## Computed volumes per atom across crystals that contain sulfur

We report the volumes per atom of 11 crystals that contain sulfur. The values were obtained from PW91 calculations in Quantum ESPRESSO. The mean atomic mass in the table is not a result of the calculations. It follows directly from the chemical formula.

```
crystal            volume per atom (Å³)  mean atomic mass (u)
Pb2SeS (Pmm2)                      28.6                131.36
Hg2SeS (P3m1)                      28.8                128.05
YS (rock salt)                     21.1                 60.48
AgGaS2 (R3m)                       19.6                 60.43
Cd2Pb2SeS3 (P3m1)                  31.2                101.80
MgS (rock salt)                    17.9                 28.18
Mg2TeS (P3m1)                      28.3                 52.07
Pb2TeS (P4/mmm)                    31.5                143.51
Cd2TeS (P3m1)                      30.7                 96.12
IrS2 (Pa-3)                        15.8                 85.45
Pb2SeS (R-3m)                      28.4                131.36
```

- The volume per atom is largest for Pb2TeS and smallest for IrS2.
- Crystals with a larger volume per atom tend to have a higher mean atomic mass as well.
- Mg2TeS and IrS2 run against this tendency. Mg2TeS has the larger volume per atom of the two (28.3 Å³ against 15.8 Å³), yet its mean atomic mass is lower (52.07 u against 85.45 u).